Computed maximum atomic spin moment and maximum gap near the Fermi level for point defects in crystals that contain germanium

The table lists the maximum atomic spin moment and maximum gap near the Fermi level of 7 point defects in crystals that contain germanium, calculated with HSE06 in the unnamed code. Structure relaxation had been done separately with PBEsol.

\begin{tabular}{lrrrr}
\hline
crystal & crystal structure & defect & max. spin moment of an atom (μB) & max. gap near the Fermi level (eV) \\
\hline
GeTe2O6 & P2\_1/c & Cl-doped, cell of 36 atoms & 0.1 & 1.9 \\
Si2GeN4 & Pm & Ge vacancy (site 2 of 2), cell of 41 atoms & 0.6 & 2.7 \\
SrTiGeO5 & P2\_1/c & Ga-doped, cell of 32 atoms & 0.6 & 3.4 \\
GeBi2Te4 & – & Bi-on-Te antisite (next to 3 Ge), sheet, cell of 28 atoms & 0.2 & 0.2 \\
Sr2GeS4 & P2\_1/m & Lu-doped, cell of 28 atoms & 0.2 & 1.4 \\
Ti2Pt2SiGe & P-4m2 & Pt-on-Ge antisite, −0.75\% biaxial strain in the (001) plane, cell of 48 atoms & 0.2 & 0.7 \\
ZnGeO3 & R-3 & Ge vacancy, cell of 39 atoms & 0.5 & 2.3 \\
\hline
\end{tabular}

A larger maximum atomic spin moment mostly goes with a larger maximum gap near the Fermi level in this table. The Bi-on-Te antisite in GeBi2Te4 has a larger maximum atomic spin moment than Cl-doped GeTe2O6, 0.2 μB against 0.1 μB. Its maximum gap near the Fermi level is nevertheless smaller, 0.2 eV against 1.9 eV.